Computed with PBEsol (Elk): minimum direct gaps for 18 crystals that contain chlorine. Relaxation was done separately, with PBE. Only the mean atomic mass is not a calculated value. It follows from the formula.

```
crystal                     minimum direct gap (eV)  mean atomic mass (u)
BaClF (P4/nmm)                                  5.3                 63.93
Cs2AgAsCl6 (Fm-3m)                              2.2                 66.13
RbCl (rock salt)                                4.7                 60.46
CsInCl2 (Cmcm)                                  1.9                 79.66
NaLiCl2 (P4/mmm)                                5.2                 25.21
CsCl (CsCl type)                                4.8                 84.18
Rb3BrCl2 (P-6m2)                                4.1                 67.87
CsCl (rock salt)                                4.7                 84.18
ZnPbCl6 (R-3)                                   0.8                 60.66
LiCl (rock salt)                                6.1                 21.20
CsCaCl3 (cubic perovskite)                      5.4                 55.87
Ca2NCl (P-3m1)                                  2.2                 32.40
LiAuCl2 (P3m1)                                  1.2                 68.70
LiCuCl2 (P3m1)                                  1.3                 35.35
Li3BrCl2 (P-6m2)                                4.5                 28.60
ScBe2N2Cl (P-6m2)                               1.0                 21.07
NaCl (rock salt)                                4.8                 29.22
CsAgCl2 (Cmcm)                                  2.5                 77.92
```

Sorting by the mean atomic mass does not sort the minimum direct gap in any clear way. The minimum direct gap ranges from 0.8 eV for ZnPbCl6 to 6.1 eV for LiCl.